The table lists the volume per atom, density and formation energy of 13 crystals that contain selenium, calculated with PET-MAD-S 1.6 in UPET 0.3.1. Mean atomic masses are taken from the chemical formula rather than from the calculations.

| crystal | structure | volume per atom (Å³) | density (g/cm³) | mean atomic mass (u) | formation energy (eV/atom) |
|---|---|---|---|---|---|
| Sc8Te3Se5 | Imm2 | 22.3 | 5.300 | 71 | -1.61 |
| Cu3AgSe2 | R-3m | 17.1 | 7.397 | 76 | -0.04 |
| Zn4CdSe5 | I-4m2 | 23.9 | 5.351 | 77 | -0.84 |
| Mg3CdHgSe5 | Imm2 | 27.5 | 4.717 | 78 | -1.08 |
| Ge3TeSe2 | C2/c | 24.0 | 5.809 | 84 | -0.08 |
| Zn3Hg2Se2S3 | R3m | 23.3 | 6.070 | 85 | -0.63 |
| Sn2SeS | Pmn2_1 | 26.8 | 5.406 | 87 | -0.48 |
| Cd6TeSe2S3 | P4/mmm | 22.5 | 6.485 | 88 | -0.62 |
| Sn8Se5S3 | C2/m | 26.4 | 5.666 | 90 | -0.42 |
| AlCd2AuSe4 | I-42m | 26.4 | 6.003 | 96 | -0.67 |
| SnSe | CsCl type | 24.6 | 6.685 | 99 | -0.12 |
| Ba2ZrHfSe6 | P-3m1 | 28.7 | 5.893 | 102 | -1.89 |
| Hg2PbTeSe2 | Immm | 27.7 | 8.932 | 149 | -0.26 |

On the whole, the volume per atom tends to be larger where the mean atomic mass is higher. Compare Cd6TeSe2S3 and Mg3CdHgSe5: the mean atomic mass is higher for Cd6TeSe2S3 (88 u as opposed to 78 u), yet the volume per atom of Cd6TeSe2S3 is smaller, at 22.5 Å³ against 27.5 Å³. The largest volume per atom here belongs to Ba2ZrHfSe6 (28.7 Å³), and the smallest to Cu3AgSe2 (17.1 Å³).